This table gives calculated band gaps for 10 crystals that contain oxygen. The calculations used mBJ and were run in VASP. The crystal structures were relaxed beforehand with PBE. The mean atomic mass comes straight from the formula, not from the calculations.

| crystal | structure | mean atomic mass (u) | band gap (eV) |
|---|---|---|---|
| Ta2Pb2O7 | Fd-3m | 81 | 1.9 |
| RbHf2AlS4O2 | Cmmm | 63 | 1.4 |
| Ta2AgHO6 | R3 | 57 | 2.8 |
| Sr4N2O | I4/mmm | 56 | 1.0 |
| Li2PbO2 | C2/c | 51 | 3.2 |
| Mg2WGeO6 | R3 | 40 | 2.1 |
| Zn5BeO6 | P31m | 36 | 3.0 |
| NaYO2 | R-3m | 36 | 6.0 |
| TiO2 | P3_121 | 27 | 4.2 |
| SiO2 | P3_121 | 20 | 8.3 |

The band gap mostly goes down as the mean atomic mass goes up. Compare Ta2Pb2O7 and Sr4N2O. The mean atomic mass is 81 u for Ta2Pb2O7 and 56 u for Sr4N2O, so Ta2Pb2O7 has the higher mean atomic mass. Still, its band gap of 1.9 eV is larger than the 1.0 eV of Sr4N2O. Of all entries, SiO2 has the largest band gap (8.3 eV) and Sr4N2O the smallest band gap (1.0 eV).